The table lists the formation energy and density of states near the Fermi level of 11 crystals of space group Cmmm that contain oxygen, calculated with PBE in VASP 6.6.1. Mean atomic masses are taken from the formula and were not calculated.

```
crystal    formation energy (eV/atom)  DOS within 0.2 eV of the Fermi level (states/eV per atom)  mean atomic mass (u)
TaBiSe2O2                     -1.1134                                                       0.36                  96.6
TaSeO                         -1.4692                                                       0.50                  92.0
InSbTe2O2                     -0.6093                                                       0.30                  87.3
BiSbSe2O2                     -0.4848                                                       0.48                  86.8
GePbS2O2                      -0.4644                                                       0.54                  62.7
PtRhO4                        -0.6489                                                       0.71                  60.3
BaMn2O3                       -1.7791                                                       0.34                  49.2
NbSO                          -1.6587                                                       0.53                  47.0
NbMoO4                        -2.1972                                                       0.57                  42.1
SrMn2O3                       -1.8368                                                       0.39                  40.9
CaMn2O3                       -1.8564                                                       0.41                  33.0
```

The highest density of states near the Fermi level belongs to PtRhO4, the lowest to InSbTe2O2. Knowing the mean atomic mass of a crystal in this table says little about its density of states near the Fermi level.

Whether every crystal listed can be made is not settled by these calculations. Some are known only on paper.